Band gap and lattice parameter a of crystals of space group P3m1

This page collects band gap and lattice parameter a for 7 crystals of space group P3m1. All values come from revPBE+D3 calculations in GPAW 26.7.0.

| crystal | band gap (eV) | a (Å) |
|---|---|---|
| Hg2TeS | 0.00 | 4.389 |
| Cd2TeS | 0.21 | 4.354 |
| Hg4SeS3 | 0.00 | 4.215 |
| Cd4SeS3 | 1.00 | 4.175 |
| Zn2SeS | 1.72 | 3.877 |
| Zn4SeS3 | 1.84 | 3.833 |
| MgZnCdO3 | 0.62 | 3.363 |

Crystals with a larger band gap mostly have a smaller lattice parameter a. Compare Zn2SeS with MgZnCdO3: Zn2SeS has the larger band gap, 1.72 eV against 0.62 eV, while its lattice parameter a of 3.877 Å is larger than the 3.363 Å of MgZnCdO3.